Values of work function and density of states near the Fermi level across films that contain arsenic

What follows are 9 films that contain arsenic with their work function and density of states near the Fermi level. Every value comes from our own r2SCAN calculations in the unnamed code. We did not relax the structures again here. They come from an earlier relaxation with PBE.

| crystal | crystal structure | film | work function (eV) | DOS within 0.2 eV of the Fermi level (states/eV per atom) |
|---|---|---|---|---|
| Ta2AsP(010) | Imm2 | 5.1 Å | 4.6 | 0.8 |
| WAs2(100) | C2/m | 4.0 Å | 4.6 | 0.6 |
| Ba2AuPtAs2(11-20) | P-6m2 | 8.9 Å | 3.4 | 0.6 |
| WSiAs(0001) | – | 9 Å, As at the surface | 4.2 | 0.6 |
| FeMoAs2(100) | Pmn2_1 | 10.0 Å | 4.5 | 0.5 |
| Mo5AsP4(10-10) | – | 14 Å, As at the surface | 4.7 | 0.5 |
| Al2AsP(11-20) | R-3m | 5.5 Å | 4.7 | 0.5 |
| SrCu4As2(10-10) | R-3m | 3.6 Å | 3.8 | 0.3 |
| Mg2Sn2As3(11-20) | R3m | 6.1 Å | 4.4 | 0.2 |

For the 3 entries that contain phosphorus, the mean work function comes to 4.7 eV. For all other entries it is 4.2 eV. Knowing the work function of a crystal here does not tell you much about its density of states near the Fermi level.